The table lists 13 films that contain antimony with their mean nearest-neighbour distance and surface energy, calculated with SevenNet-l3i5 in SevenNet 0.13.0.

```
crystal            crystal structure    film  mean nearest-neighbour distance (Å)  surface energy (J/m²)
ScNiSb(110)             half-Heusler   6.4 Å                               2.6045                  1.251
AlB2Sb2As(11-20)                P3m1   7.6 Å                               2.2053                  0.808
FeSbS(010)                    P2_1/c   8.8 Å                               2.2956                  0.661
CoSbS(001)                     P2_13   5.8 Å                               2.3206                  0.657
Al3SbAs2(100)                  I-4m2   8.3 Å                               2.5080                  0.564
AlGaSbAs(11-20)                 P3m1   6.3 Å                               2.5157                  0.440
Ga2SbAs(11-20)                   R3m   4.2 Å                               2.4811                  0.403
Li4CuAgSb2(11-20)                R3m   4.6 Å                               2.6532                  0.376
GaInSbP(11-20)                   R3m   6.3 Å                               2.5262                  0.305
GaSb(100)                      I-4m2   8.2 Å                               2.8132                  0.296
InSb(110)                zinc blende  18.4 Å                               2.8630                  0.283
GaInSbN(11-20)                   R3m   3.9 Å                               2.0958                  0.222
AlInSbN(11-20)                  P3m1   3.9 Å                               2.0849                  0.190
```

Knowing the mean nearest-neighbour distance of a crystal in this table says little about its surface energy. Averaged over the 4 crystals that contain indium, the surface energy is 0.250 J/m². For the remaining crystals the mean is 0.606 J/m². Among these crystals, AlInSbN(11-20) has the lowest surface energy, 0.190 J/m², while that of ScNiSb(110) is highest, 1.251 J/m².